This table gives calculated density of states near the Fermi level, maximum atomic spin moment and degree of spin polarisation near the Fermi level for 17 crystals that contain vanadium. The method is LDA, and the program is FLEUR. The structures used here come from an earlier relaxation with PBE+D3(BJ).

\begin{tabular}{lrrr}
\hline
crystal & DOS within 0.2 eV of the Fermi level (states/eV per atom) & max. spin moment of an atom (μB) & degree of spin polarisation (\%) \\
\hline
ZrVSe2S2 (P3m1) & 0.405 & 1.0 & 43.8 \\
HfVSe4 (P-3m1) & 0.431 & 1.0 & 34.9 \\
HfVPtTe6 (P3m1) & 0.513 & 1.5 & 51.0 \\
VSbS4 (P-6m2) & 0.685 & 0.5 & 21.1 \\
VWSe4 (P-6m2) & 0.482 & 0.4 & 13.1 \\
VCl3 (R-3) & 0.961 & 1.7 & 100.0 \\
VSbS4 (P3m1) & 0.538 & 1.0 & 33.0 \\
VSbSe4 (P-6m2) & 0.601 & 0.7 & 24.4 \\
VSnSe2S2 (P3m1) & 0.397 & 1.0 & 66.2 \\
VSnTe4 (P3m1) & 0.789 & 1.5 & 51.8 \\
ZrHfVTe6 (P3m1) & 0.507 & 1.2 & 31.3 \\
VSbTe4 (P-6m2) & 0.652 & 0.7 & 22.3 \\
ZrVSe2S2 (P-3m1) & 0.450 & 1.0 & 51.1 \\
VPtTe2Se2 (P2/m) & 0.520 & 1.2 & 41.2 \\
VPtSe2S2 (P-3m1) & 0.419 & 0.8 & 11.1 \\
VSnS4 (P2/m) & 0.509 & 0.5 & 27.3 \\
VPt2Te2Se4 (P-3m1) & 0.503 & 1.5 & 69.9 \\
\hline
\end{tabular}

VCl3 has the highest degree of spin polarisation near the Fermi level in the table, 100.0 %, and VPtSe2S2 has the lowest, at 11.1 %. The maximum atomic spin moment and the degree of spin polarisation near the Fermi level tend to rise together: a larger maximum atomic spin moment usually comes with a higher degree of spin polarisation near the Fermi level. Compare ZrHfVTe6 with ZrVSe2S2 (P3m1): a larger maximum atomic spin moment for ZrHfVTe6 (1.2 μB against 1.0 μB) comes with a lower degree of spin polarisation near the Fermi level (31.3 % against 43.8 %).